**Crystals that contain tin and their calculated shear modulus, formation energy and volume per atom**

Calculations with PET-OMAD-S in UPET give the shear modulus, formation energy and volume per atom for the 10 crystals that contain tin in the table below. The mean atomic mass is not a result of the calculations. It follows directly from the formula of each crystal.

| crystal | structure | shear modulus (GPa) | mean atomic mass (u) | formation energy (eV/atom) | volume per atom (Å³) |
|---|---|---|---|---|---|
| Si5GeSnC5 | R3 | 114.49 | 33 | 0.08 | 12.602 |
| SiSnC2 | P3m1 | 108.33 | 43 | 0.41 | 13.080 |
| Si2SnN4 | P2_1/m | 62.34 | 33 | -0.70 | 12.351 |
| Sn4AsP3 | Pm-3m | 40.05 | 80 | -0.07 | 21.528 |
| Cd3SnS4 | Pm-3m | 31.99 | 73 | -0.52 | 20.484 |
| ZnSnAs2 | Ama2 | 28.34 | 83 | -0.13 | 25.029 |
| Li7Sn2 | Cmmm | 22.03 | 32 | -0.40 | 17.205 |
| AgAuSn | I4/mmm | 21.06 | 141 | -0.13 | 19.696 |
| Sn5Sb | Cm | 18.71 | 119 | -0.02 | 27.072 |
| Rb2Mg5Sn3 | I4/mmm | 11.47 | 65 | -0.23 | 29.561 |

If we compare two crystals, the one with the higher shear modulus will in most cases have the smaller volume per atom. One exception: Sn4AsP3 has a higher shear modulus than Li7Sn2 (40.05 GPa against 22.03 GPa), while its volume per atom is larger (21.528 Å³ against 17.205 Å³). ZnSnAs2 and AgAuSn also go against the tendency. Although ZnSnAs2 has the higher shear modulus (28.34 GPa compared with 21.06 GPa), its volume per atom (25.029 Å³) is larger than that of AgAuSn (19.696 Å³). Averaged over the 3 crystals that contain silicon, the shear modulus is 95.05 GPa, compared with 24.81 GPa for the remaining crystals.